The values of minimum direct gaps below were calculated, not measured. They cover 12 crystals that contain tantalum and were obtained with rSCAN in GPAW 26.7.0. The crystal structures were relaxed beforehand with PBEsol. The formula of each crystal fixes its mean atomic mass. The calculations play no part in it.

| crystal | structure | mean atomic mass (u) | minimum direct gap (eV) |
|---|---|---|---|
| NaLiTa2O6 | R3 | 48.8 | 5.101 |
| KLiTa2O6 | R3 | 50.4 | 5.078 |
| LuScTa2O8 | P2 | 59.2 | 4.568 |
| LiTa2HO6 | R3 | 46.6 | 4.162 |
| Li2TaNbO6 | Amm2 | 38.4 | 3.918 |
| LaTaO4 | I-4m2 | 64.0 | 3.511 |
| ScTaO4 | P-4m2 | 48.3 | 3.419 |
| LuTaO4 | P-4m2 | 70.0 | 3.087 |
| TaCu3S4 | P-43m | 62.5 | 2.517 |
| NaTaN2 | R-3m | 58.0 | 2.229 |
| TaCu3Se4 | P-43m | 85.9 | 2.188 |
| TaCu3Te4 | P-43m | 110.2 | 1.740 |

As a tendency, a larger minimum direct gap goes with a lower mean atomic mass. The tendency does not hold for LuScTa2O8 and ScTaO4. LuScTa2O8 has a larger minimum direct gap (4.568 eV vs. 3.419 eV). Its mean atomic mass is nonetheless higher (59.2 u vs. 48.3 u). Of all entries, NaLiTa2O6 has the largest minimum direct gap (5.101 eV). TaCu3Te4 has the smallest (1.740 eV). In the series TaCu3S4 2.517 eV, TaCu3Se4 2.188 eV, TaCu3Te4 1.740 eV, one element moves down a group. The minimum direct gap falls at each step. For the 8 crystals that contain oxygen, the mean minimum direct gap is 4.106 eV. For the rest it is 2.168 eV.